A comparison of minimum direct gap, mean nearest-neighbour distance, layer spacing and energy above the bulk across sheets that contain phosphorus

For 6 sheets that contain phosphorus, the minimum direct gap, mean nearest-neighbour distance, layer spacing and energy above the bulk were calculated with r2SCAN+D3(BJ) using the unnamed plane-wave code, and the results are gathered in the following table.

| crystal | form | minimum direct gap (eV) | mean nearest-neighbour distance (Å) | layer spacing (Å) | energy above the bulk (J/m²) |
|---|---|---|---|---|---|
| TiPBr | 2 layers | 1.045 | 2.4928 | 6.09 | 0.42 |
| ZrTiP2Cl2 | 3 layers | 0.878 | 2.4809 | 6.00 | 0.37 |
| Ge3As2P | 2 layers | 1.351 | 2.3901 | 6.79 | 0.37 |
| AgBiP2Se6 | 4 layers | 1.837 | 2.3266 | 6.68 | 0.31 |
| Sn2AsPCl2 | 2 layers | 0.695 | 2.4035 | 6.54 | 0.30 |
| MgPSe3 | 3 layers | 2.444 | 2.3008 | 6.71 | 0.30 |

As a rough tendency, rather than a strict rule, the mean nearest-neighbour distance is larger for those crystals whose energy above the bulk is higher. The comparison between AgBiP2Se6 and Sn2AsPCl2 does not fit this picture. The energy above the bulk of AgBiP2Se6 is 0.31 J/m², higher than the 0.30 J/m² of Sn2AsPCl2, but the mean nearest-neighbour distance of AgBiP2Se6 is smaller, at 2.3266 Å compared with 2.4035 Å.